**Maximum shift of a host atom and outward shift of the neighbours for sulfur vacancies**

The data cover 18 sulfur vacancies. Their maximum shift of a host atom and outward shift of the neighbours were computed in SevenNet at the SevenNet-0 level.

| crystal | crystal structure | defect | max. shift of a host atom (Å) | mean outward shift of neighbours (Å) |
|---|---|---|---|---|
| Al2SeS | – | S vacancy, sheet, cell of 35 atoms | 0.30 | −0.2 |
| ZnS | wurtzite | S vacancy, cell of 35 atoms | 0.83 | −0.1 |
| VWS4 | – | S vacancy (next to 2 V and 1 W), sheet, cell of 35 atoms | 0.11 | 0.1 |
| Zn3SeS2 | P3m1 | S vacancy (site 2 of 4), cell of 35 atoms | 0.51 | −0.2 |
| Pb2SeS | P2/m | S vacancy (site 1 of 2), cell of 23 atoms | 0.16 | 0.1 |
| Ga8Se5S3 | – | S vacancy (site 1 of 3), sheet, cell of 31 atoms | 0.31 | −0.2 |
| NaCrSeS | R3m | S vacancy, cell of 27 atoms | 0.27 | 0.3 |
| RbLaS2 | R-3m | S vacancy, cell of 27 atoms | 0.25 | 0.2 |
| MgS | rock salt | S vacancy, cell of 31 atoms | 0.14 | 0.1 |
| Ga2NiS4 | – | S vacancy (3-fold site), sheet, cell of 27 atoms | 0.42 | −0.4 |
| Zn2Cd2HgS5 | R3m | S vacancy (next to 3 Cd and 1 Zn), cell of 29 atoms | 0.39 | −0.2 |
| InCuSeS | R3m | S vacancy, cell of 27 atoms | 1.12 | 0.3 |
| CdPbSeS | R3m | S vacancy, cell of 27 atoms | 0.23 | 0.2 |
| Lu3ScS4 | Pm-3m | S vacancy (next to 6 Lu), cell of 31 atoms | 0.07 | −0.1 |
| CuS | P6_3/mmc | S vacancy (4-fold site), cell of 35 atoms | 0.69 | 0.4 |
| PbS | rock salt | S vacancy, cell of 31 atoms | 0.09 | 0.1 |
| LiHS | Pmc2_1 | S vacancy (site 1 of 2), cell of 23 atoms | 1.43 | −1.4 |
| BiSbTe2S | – | S vacancy (next to 2 Bi and 4 Sb), sheet, cell of 19 atoms | 0.06 | 0.0 |

In this table, the outward shift of the neighbours does not follow the maximum shift of a host atom in any clear way. The maximum shift of a host atom ranges from 0.06 Å for the S vacancy in BiSbTe2S to 1.43 Å for the S vacancy in LiHS.